Crystals that contain titanium: effective electron mass and volume per atom

Below you'll find the effective electron mass and volume per atom of 13 crystals that contain titanium. Everything was calculated in the unnamed code at the PBEsol level.

<table>
<tr><th>crystal</th><th>structure</th><th>electron mass (mₑ)</th><th>volume per atom (Å³)</th></tr>
<tr><td>HfTi3O8</td><td>R-3m</td><td>0.91</td><td>9.505</td></tr>
<tr><td>Hf3TiO8</td><td>Cmmm</td><td>1.31</td><td>10.310</td></tr>
<tr><td>BaTiAl2O6</td><td>R32</td><td>1.03</td><td>10.657</td></tr>
<tr><td>SrTiO3</td><td>R3m</td><td>0.61</td><td>11.807</td></tr>
<tr><td>Zr2TiSnO8</td><td>Pmma</td><td>0.93</td><td>12.026</td></tr>
<tr><td>BaCaTi2O6</td><td>Pmm2</td><td>0.68</td><td>12.078</td></tr>
<tr><td>Zr4TiSn3O16</td><td>Pmm2</td><td>0.59</td><td>12.248</td></tr>
<tr><td>BaSrTi2O6</td><td>R3m</td><td>0.77</td><td>12.249</td></tr>
<tr><td>Ba2CaTi4PbO12</td><td>Fmm2</td><td>0.72</td><td>12.288</td></tr>
<tr><td>BaTi2PbO6</td><td>Pmm2</td><td>0.75</td><td>12.494</td></tr>
<tr><td>BaTiO3</td><td>R3m</td><td>0.96</td><td>12.694</td></tr>
<tr><td>Ca2Ti2S3O3</td><td>Fmm2</td><td>0.39</td><td>15.577</td></tr>
<tr><td>TiSiO4</td><td>F-43m</td><td>3.58</td><td>20.540</td></tr>
</table>

TiSiO4 has the largest effective electron mass here, 3.58 mₑ. At the other end is Ca2Ti2S3O3, with 0.39 mₑ. If you try to line up effective electron mass against volume per atom here, no pattern really shows up.